Using the unnamed code with r2SCAN, the change in volume per atom, maximum gap near the Fermi level, distance to the site's neighbours and maximum atomic spin moment were calculated for each of 10 lead-doped crystals, and the table records the results.

| crystal | crystal structure | defect | change in volume (%) | max. gap near the Fermi level (eV) | mean distance to neighbours (Å) | max. spin moment of an atom (μB) |
|---|---|---|---|---|---|---|
| Ga2TeS2 | I4_1md | Pb-doped, cell of 30 atoms | 3.3 | 1.192 | 2.799 | 0.21 |
| AlIn3S6 | R3 | Pb-doped, cell of 40 atoms | 3.3 | 0.625 | 2.741 | 0.13 |
| Ga2InP3 | I-4m2 | Pb-doped, cell of 30 atoms | 1.5 | 0.936 | 2.679 | 0.10 |
| AgGaS2 | I-42d | Pb-doped, cell of 64 atoms | 1.6 | 0.697 | 2.656 | 0.14 |
| CuBC4N4 | P-43m | Pb-doped, cell of 40 atoms | 4.8 | 1.688 | 2.564 | 0.19 |
| NiO | R-3m | Pb-doped, cell of 28 atoms | 6.2 | 1.295 | 2.371 | 1.61 |
| Al2O3 | R3m | Pb-doped, cell of 35 atoms | 4.3 | 2.439 | 2.285 | 0.17 |
| AlGa2N3 | P6_3mc | Pb-doped, cell of 36 atoms | 3.3 | 1.271 | 2.262 | 0.21 |
| YAlO3 | Pnma | Pb-doped, cell of 40 atoms | 6.4 | 2.635 | 2.219 | 0.22 |
| AlBN2 | Pmc2_1 | Pb-doped, cell of 32 atoms | 4.7 | 2.015 | 2.177 | 0.19 |

Crystals with a larger maximum atomic spin moment mostly had a larger change in volume per atom as well, though the tendency was not strict. For Pb-doped Ga2TeS2 compared with Pb-doped CuBC4N4, the tendency was reversed. The maximum atomic spin moment was 0.21 μB against 0.19 μB, while the change in volume per atom was 3.3 % against 4.8 %, so Pb-doped Ga2TeS2 had the larger maximum atomic spin moment and still the smaller change in volume per atom.